Point defects in crystals that contain titanium: calculated change in volume per atom and substitution energy

Calculated values of the change in volume per atom and substitution energy are reported for 8 point defects in crystals that contain titanium. UPET 0.3.1 was used throughout, with PET-OMAD-S as the method.

| crystal | crystal structure | defect | change in volume (%) | substitution energy (eV) |
|---|---|---|---|---|
| TiTaAl4 | Amm2 | Ga-doped, cell of 36 atoms | -0.115 | -0.06 |
| HfTiCN | I-4m2 | Bi-doped, cell of 32 atoms | 3.830 | 7.57 |
| ZrTiVN3 | P3m1 | P-doped, cell of 24 atoms | 4.957 | 2.40 |
| Ti2SiGe | C2/m | Ga-doped, cell of 28 atoms | 0.170 | 0.17 |
| TiNbSi2 | Immm | Ta-doped, cell of 32 atoms | -0.013 | 0.23 |
| TiN | I4/mmm | Se-doped, −0.75% biaxial strain in the (001) plane, cell of 32 atoms | 2.422 | 5.66 |
| HfTiSi4 | F222 | Ta-doped, cell of 36 atoms | -0.937 | -0.14 |
| Ti3WC2 | Ima2 | B-doped, cell of 24 atoms | 0.996 | 0.95 |

The largest change in volume per atom in the table is found for P-doped ZrTiVN3 (4.957 %), and the smallest for Ta-doped HfTiSi4 (-0.937 %). A higher substitution energy is generally accompanied by a larger change in volume per atom, although the trend is not strict. This tendency does not hold for Bi-doped HfTiCN and P-doped ZrTiVN3. Although Bi-doped HfTiCN has the higher substitution energy of the two (7.57 eV against 2.40 eV), its change in volume per atom, 3.830 %, is smaller than that of P-doped ZrTiVN3, 4.957 %. A mean change in volume per atom of 3.736 % is obtained for the 3 crystals that contain nitrogen, and one of 0.020 % for the remaining crystals. Only neutral defects are treated here. Their energies are referenced to the pure elements, with which atoms are exchanged.